**Maximum shift of a host atom, outward shift of the neighbours and defect formation energy across point defects in crystals that contain tantalum**

Here we report the maximum shift of a host atom, outward shift of the neighbours and defect formation energy for 16 point defects in crystals that contain tantalum, all calculated with LDA using the unnamed code.

```
crystal     crystal structure                                                                    defect  max. shift of a host atom (Å)  mean outward shift of neighbours (Å)  defect formation energy (eV)
TaNbTe2S2               P-6m2                                              Te vacancy, cell of 23 atoms                           0.24                                  −0.2                         1.545
Ta4GeC3                 P-43m                                              Ge vacancy, cell of 63 atoms                           0.15                                  −0.2                         1.834
TiTaAl2                  C2/m                Al vacancy (next to 4 Al, 5 Ta and 3 Ti), cell of 35 atoms                           0.06                                   0.0                         2.950
TaNbRu6                  C2/m                Ru vacancy (next to 1 Nb, 8 Ru and 3 Ta), cell of 31 atoms                           0.09                                   0.0                         2.525
TaNbC2                  P-6m2                       C vacancy (next to 2 Nb and 3 Ta), cell of 47 atoms                           0.11                                   0.0                         1.349
TaRe                     Cmmm                                              Re vacancy, cell of 31 atoms                           0.05                                   0.0                         3.165
Ta3NbO10                   Pm                                O vacancy (site 3 of 10), cell of 27 atoms                           0.32                                   0.0                         6.315
TaNbN2                   Imm2                                               N vacancy, cell of 31 atoms                           0.02                                   0.0                         5.332
Ta2NbN3                   R32                                               N vacancy, cell of 23 atoms                           0.02                                   0.0                         5.377
BaTaNb2O6                Amm2                       O vacancy (next to 2 Nb and 2 Ta), cell of 29 atoms                           0.46                                   0.0                         5.507
TiTaNbC3                   Cm  Nb vacancy, +0.75% biaxial strain in the (10-10) plane, cell of 23 atoms                           0.06                                   0.0                         6.129
Hf3TaNb2N6               P3m1                                Nb vacancy (site 2 of 2), cell of 47 atoms                           0.08                                   0.1                         2.425
TaC                   WC type                                               C vacancy, cell of 35 atoms                           0.07                                   0.1                         0.438
HfTa2C3                  Immm                                              Ta vacancy, cell of 29 atoms                           0.12                                   0.1                         5.787
Ta2Nb4C3                   Cm                                Ta vacancy (site 2 of 2), cell of 26 atoms                           0.09                                   0.1                         5.194
K2TaNbO6               P4/mmm                                O vacancy (next to 2 Nb), cell of 29 atoms                           0.20                                   0.2                         5.712
```

Averaged over the 3 crystals that contain oxygen, the maximum shift of a host atom comes to 0.33 Å. The other crystals give a mean of 0.09 Å. The defect formation energy and the maximum shift of a host atom show no clear relation in this table. The defects are neutral, and their energies refer to atoms exchanged with the pure elements.